Each row of the table below is one of 9 crystals that contain yttrium. The columns give the density and band gap, which we calculated with PBEsol in VASP 6.6.1.

\begin{tabular}{lrrr}
\hline
crystal & structure & density (g/cm³) & band gap (eV) \\
\hline
CaYSbS & P4/mmm & 4.50 & 0.000 \\
Y4BiSbS3 & P-6m2 & 5.38 & 0.000 \\
YPt2SnP & P4/nmm & 10.90 & 0.000 \\
LuYCuOs & F-43m & 11.46 & 0.000 \\
Y2ScGaN4 & R3m & 5.89 & 0.493 \\
Y2Sc4Al3InN10 & C2/m & 5.17 & 0.917 \\
Y6AlGaCd2S14 & P3 & 4.41 & 2.103 \\
YAl2GaO6 & Pm & 4.56 & 2.115 \\
YH3C3O6 & R3m & 3.07 & 3.802 \\
\hline
\end{tabular}

The density alone did not fix the band gap. For example, CaYSbS (4.50 g/cm³) and YAl2GaO6 (4.56 g/cm³) were very close in density, but their band gap values, 0.000 eV and 2.115 eV, were clearly apart. Next we compared the density with the band gap. Crystals with a higher density mostly had a smaller band gap, though not in every case. The trend did not hold for every pair. Y2ScGaN4 had the higher density (5.89 g/cm³ against 4.50 g/cm³), yet its band gap (0.493 eV) was larger than that of CaYSbS (0.000 eV). It is worth keeping in mind that these calculations said nothing about whether every crystal here can be made. Some are known only on paper.